## Crystals of space group R-3m: lattice parameter c and c-axis Drude plasma energy

We calculated lattice parameter c and c-axis Drude plasma energy for 9 crystals of space group R-3m. The runs used LDA in VASP. Results are in the table. Note on the mass column: it is taken from the formula and was not calculated.

| crystal | c (Å) | mean atomic mass (u) | c-axis Drude plasma energy (eV) |
|---|---|---|---|
| IrRu | 13.10 | 146.6 | 9.730 |
| RhIr | 13.14 | 147.6 | 9.711 |
| PtIr | 13.28 | 193.7 | 9.080 |
| AlCu | 12.06 | 45.3 | 7.587 |
| NiIr | 12.26 | 125.5 | 7.485 |
| CuPt | 12.63 | 129.3 | 4.986 |
| TiVC2 | 14.49 | 30.7 | 4.868 |
| NiCu | 12.08 | 61.1 | 4.778 |
| HfTiC2 | 15.30 | 62.6 | 3.647 |

Crystals with a higher mean atomic mass mostly have a higher c-axis Drude plasma energy as well. PtIr and IrRu do not fit. With 193.7 u against 146.6 u, PtIr has the higher mean atomic mass. Its c-axis Drude plasma energy, 9.080 eV, is nonetheless lower than that of IrRu, 9.730 eV. The same kind of exception occurs for CuPt and AlCu. CuPt has the higher mean atomic mass, 129.3 u compared with 45.3 u. Its c-axis Drude plasma energy, however, is lower, 4.986 eV compared with 7.587 eV. The c-axis Drude plasma energy of IrRu is the highest in the set (9.730 eV). The c-axis Drude plasma energy of HfTiC2 is the lowest (3.647 eV).